This page collects the calculated mean nearest-neighbour distance and net spin moment per atom of 6 films with (010) faces, obtained with PBE in Quantum ESPRESSO.

```
crystal       crystal structure                    film  mean nearest-neighbour distance (Å)  net moment per atom (μB)
CrAs(010)                     –  7 Å, As at the surface                                 2.47                     1.378
Cr2AsP(010)                   –   7 Å, P at the surface                                 2.38                     1.277
TiVO4(010)                 Cmmm                   9.9 Å                                 1.89                     0.167
VBiN2F2(010)               Cmmm                  15.1 Å                                 2.00                     0.134
TiTaO4(010)                Cmmm                  13.6 Å                                 1.98                     0.121
MgCu2O3(010)               Pmmn                   9.5 Å                                 1.96                     0.111
```

Of all entries, CrAs(010) has the largest mean nearest-neighbour distance (2.47 Å) and TiVO4(010) the smallest mean nearest-neighbour distance (1.89 Å). On the whole, the mean nearest-neighbour distance is larger where the net spin moment per atom is larger. Compare TiVO4(010) and TiTaO4(010): the net spin moment per atom of TiVO4(010) is larger (0.167 μB against 0.121 μB), but its mean nearest-neighbour distance is smaller (1.89 Å against 1.98 Å).